Crystals of space group P4/mmm and their calculated net spin moment per atom, volume per atom and magnetocrystalline anisotropy per volume

The net spin moment per atom, volume per atom and magnetocrystalline anisotropy per volume given below for 15 crystals of space group P4/mmm come from calculations with PBEsol in VASP 6.6.1. The mean atomic mass listed in the table is taken from the formula rather than from the calculations.

| crystal | net moment per atom (μB) | volume per atom (Å³) | magnetic anisotropy per volume, positive for an easy axis (MJ/m³) | mean atomic mass (u) |
|---|---|---|---|---|
| Mn4Co3Pd | 2.118 | 11.9 | 0.38 | 62.9 |
| Mn4FeCo3 | 1.869 | 11.0 | -0.14 | 56.5 |
| FeCo2Pd | 1.607 | 11.8 | -0.35 | 70.0 |
| FeCo2Ni | 1.581 | 10.6 | 0.24 | 58.1 |
| Mn3GaCo4 | 1.501 | 11.1 | -0.10 | 58.8 |
| ZnFe2Co4Si | 1.242 | 10.8 | -0.02 | 55.1 |
| GaCo4Ni3 | 0.942 | 10.7 | 1.78 | 60.2 |
| Mn4Al5Fe | 0.833 | 12.4 | 0.99 | 41.1 |
| Mn2Al3Co | 0.751 | 12.2 | 1.41 | 41.6 |
| Mn6AlGa | 0.738 | 11.3 | -0.97 | 53.3 |
| TaNbFe6 | 0.705 | 11.9 | -0.22 | 76.1 |
| CrPdPt2 | 0.645 | 14.3 | -11.02 | 137.1 |
| Sc2GaCo | 0.135 | 16.5 | 0.02 | 54.6 |
| Sc2AlCo | 0.134 | 16.9 | 0.03 | 44.0 |
| FePt3 | 0.000 | 14.3 | 1.11 | 160.3 |

The mean atomic mass does not follow the magnetocrystalline anisotropy per volume in any evident way here. For the 3 crystals that contain palladium, the mean magnetocrystalline anisotropy per volume comes to -3.66 MJ/m³, and for the rest it comes to 0.34 MJ/m³. GaCo4Ni3 stands out with the highest magnetocrystalline anisotropy per volume, 1.78 MJ/m³, whereas the lowest value, -11.02 MJ/m³, is found for CrPdPt2.